Calculated mean nearest-neighbour distance and density of states near the Fermi level are tabulated for 12 crystals of space group R-3m. Calculations were done with PBE in VASP 6.6.1.

```
crystal	mean nearest-neighbour distance (Å)	DOS within 0.2 eV of the Fermi level (states/eV per atom)
Ca2N	2.4322	0.3
Li4Cd2SnPb	2.9043	0.3
ZrHfSe4	2.6850	0.3
Al2SbP	2.6357	0.4
Ga2TeN	2.4835	0.4
AlIn	3.1067	0.5
Hf2W2C3	2.1966	0.5
Sc2AlAg5	2.8348	0.6
TaMo3N4	2.1736	0.7
TiNb2C	2.3902	1.0
LiY3Zn2Pd2	2.7785	1.0
TaVGe2	2.5541	1.1
```

Of all entries, AlIn has the largest mean nearest-neighbour distance (3.1067 Å) and TaMo3N4 the smallest (2.1736 Å). The density of states near the Fermi level and the mean nearest-neighbour distance vary independently of each other in this set, as far as can be seen.